Data memo: density and maximum zone-centre phonon frequency without LO shift of crystals of space group P-6m2

The table lists the density and maximum zone-centre phonon frequency without LO shift of 12 crystals of space group P-6m2, calculated with WC in SIESTA 5.4.2. The mean atomic mass is given for reference. It comes from the formula, not from the calculations.

| crystal | density (g/cm³) | mean atomic mass (u) | max. phonon at Γ, no LO shift (cm⁻¹) |
|---|---|---|---|
| Al2InCuO4 | 5.62 | 37.04 | 793 |
| CaLiGa | 2.88 | 38.91 | 357 |
| AlGaIn2O6 | 6.16 | 42.23 | 725 |
| Al3Ag | 4.78 | 47.20 | 323 |
| Na6BiP | 2.87 | 47.24 | 216 |
| Al3Cd | 4.55 | 48.34 | 309 |
| Al3In | 4.31 | 48.94 | 298 |
| CaLiSn | 3.77 | 55.24 | 365 |
| SnPF | 5.70 | 56.23 | 290 |
| Zn3Au | 11.03 | 98.28 | 201 |
| K2ZnCdBi2 | 5.45 | 112.32 | 167 |
| SnBiF | 8.83 | 115.56 | 111 |

The maximum zone-centre phonon frequency without LO shift ranges from 111 cm⁻¹ for SnBiF to 793 cm⁻¹ for Al2InCuO4. Most crystals with a higher mean atomic mass show a lower maximum zone-centre phonon frequency without LO shift. The tendency does not hold for CaLiSn and Na6BiP. Although CaLiSn has the higher mean atomic mass, 55.24 u against 47.24 u, its maximum zone-centre phonon frequency without LO shift of 365 cm⁻¹ is higher than the 216 cm⁻¹ of Na6BiP. For the 3 crystals that contain indium, the mean maximum zone-centre phonon frequency without LO shift is 605 cm⁻¹, compared with 260 cm⁻¹ for the others.